The volume per atom and minimum optical phonon frequency were calculated for 15 crystals of space group P-6. The method is SevenNet-l3i5. The program is SevenNet 0.13.0.

```
crystal      volume per atom (Å³)  min. optical phonon at Γ (cm⁻¹)
InPd6BBi                   16.108                           -56.32
TlPd6BBi                   16.361                           -52.87
ZnPd6BBi                   15.270                            15.76
Ba2CuSe3                   39.774                            18.14
Ba2CuS3                    35.505                            32.03
Ni2Pd2SiGe                 13.264                            39.50
Na3Ga2Tl3N6                16.197                            44.44
NbMoN2                     11.398                            72.68
Hf3Co3Si2Ge                14.690                            74.60
Zr3Co3SiGe2                15.312                            92.47
Zr3Co3Si2Ge                15.057                            96.25
Nb3Co3Si2Ge                13.864                           112.67
Mn3Ni3GeP2                 11.866                           130.17
Mn3Ni3AsP2                 11.931                           133.98
TiNbN2                     11.312                           171.17
```

Crystals with a higher minimum optical phonon frequency mostly have a smaller volume per atom. The tendency does not hold for Zr3Co3SiGe2 and Ni2Pd2SiGe. The minimum optical phonon frequency of Zr3Co3SiGe2 is higher (92.47 cm⁻¹, against 39.50 cm⁻¹ for Ni2Pd2SiGe). Its volume per atom is larger (15.312 Å³, against 13.264 Å³). Among the crystals, 3 contain bismuth. On average, their minimum optical phonon frequency is -31.14 cm⁻¹. The remaining crystals average 84.84 cm⁻¹.

In the table, a negative phonon frequency stands for an imaginary frequency. An imaginary frequency means that the structure is not stable in this form. Whether all of these crystals can be made is not settled by these calculations. Some are only on paper.